For this screening we calculated the mean nearest-neighbour distance, density and density of states near the Fermi level of 6 crystals of space group P6_3mc using r2SCAN+rVV10 as implemented in the unnamed code, and the results are collected in the table.

| crystal | mean nearest-neighbour distance (Å) | density (g/cm³) | DOS within 0.2 eV of the Fermi level (states/eV per atom) |
|---|---|---|---|
| TaNiGe | 2.460 | 12.17 | 0.435 |
| HfNiGe | 2.480 | 11.18 | 0.228 |
| WPI | 2.559 | 9.06 | 0.244 |
| NbNiGe | 2.464 | 8.67 | 0.539 |
| ZrNiGe | 2.494 | 7.83 | 0.247 |
| NiSe2 | 2.376 | 6.44 | 0.413 |

There is no clear link between the density and the mean nearest-neighbour distance in these results. TaNiGe stands out with the highest density in the table (12.17 g/cm³), and NiSe2 has the lowest density (6.44 g/cm³).